Calculations with LDA, performed in SIESTA, provide the densities of the 15 crystals that contain silver gathered in the following table. The column for mean atomic mass is derived from the chemical formula rather than from the calculations. As a rule, LDA slightly underestimates volumes, which makes the resulting densities slightly too high.

```
crystal             density (g/cm³)  mean atomic mass (u)
Ag2Au3Sn (C2/m)              14.559                154.23
TlAgI2 (P4/mmm)               8.069                141.51
InAg6Pb (P4/mmm)             11.120                121.16
InAgSn (P3m1)                 8.588                113.80
CdAg7 (Cmmm)                 10.909                108.44
AlAgPtRh (Pmmm)              12.516                108.21
Zn2GaAgTe4 (I-42m)            6.085                102.34
AgMo (Cmmm)                  10.985                101.91
CuAg (Pmmn)                  10.352                 85.71
ZrTiAg (P4/nmm)               7.621                 82.32
AlAg (I4_1/amd)               7.079                 67.43
CuAgCl2 (P3m1)                4.900                 60.58
AgSbO3 (P4/mbm)               7.665                 55.53
Al2CoAg (P4/mmm)              6.935                 55.19
CsK3Ag4F12 (P422)             4.883                 45.48
```

On the whole, the density is higher where the mean atomic mass is higher, although the trend is not strict. Among the departures from this tendency is TlAgI2. Its mean atomic mass of 141.51 u exceeds the 108.21 u of AlAgPtRh, whereas its density (8.069 g/cm³) is lower than the 12.516 g/cm³ found for AlAgPtRh.

The atoms of TlAgI2 take up more room than those of AlAgPtRh, at 29.122 Å³ against 14.357 Å³ per atom. Because density is mean atomic mass over volume per atom, this is why TlAgI2 is less dense even though its atoms are heavier. The crystals Zn2GaAgTe4 and AgMo have nearly the same mean atomic mass, 102.34 u and 101.91 u, yet their densities differ clearly, at 6.085 g/cm³ and 10.985 g/cm³.